Using CP2K 2026.2 and PBE, I worked out the work function and density of states near the Fermi level of 14 films with (001) faces. The results are gathered in the table. All structures were first relaxed with PBEsol, and the calculations start from those.

| crystal | crystal structure | film | work function (eV) | DOS within 0.2 eV of the Fermi level (states/eV per atom) |
|---|---|---|---|---|
| Ir(001) | fcc | 15.3 Å | 5.572 | 1.04 |
| Au(001) | fcc | 8.2 Å | 5.151 | 0.28 |
| TaW2(001) | Fmmm | 20.2 Å | 4.907 | 0.54 |
| VO2(001) | P4_2/mnm | 4.2 Å | 4.881 | 0.30 |
| CoNi2Si6(001) | Immm | 11.4 Å | 4.841 | 0.21 |
| WC(001) | Cmcm | 7.4 Å | 4.526 | 0.57 |
| ZrNi4As2(001) | P4_2/mnm | 9.3 Å | 4.360 | 0.82 |
| Ta2NbSi6(001) | C222 | 13.1 Å | 4.337 | 0.65 |
| NiRuSiGe(001) | P2_1 | 13.9 Å | 4.288 | 0.45 |
| Ta2VC3(001) | Immm | 18.5 Å | 4.154 | 0.51 |
| AlNi4Ge3(001) | – | 12 Å, Al at the surface | 4.023 | 0.33 |
| Ta6Mo(001) | C2/m | 7.2 Å | 3.825 | 1.04 |
| HfTaNbSi6(001) | – | 13 Å, Hf at the surface | 3.516 | 0.57 |
| Hf2TaC3(001) | I4/mmm | 13.6 Å | 3.476 | 0.18 |

The density of states near the Fermi level tells me little about the work function here. The two do not seem to be related in any clear way.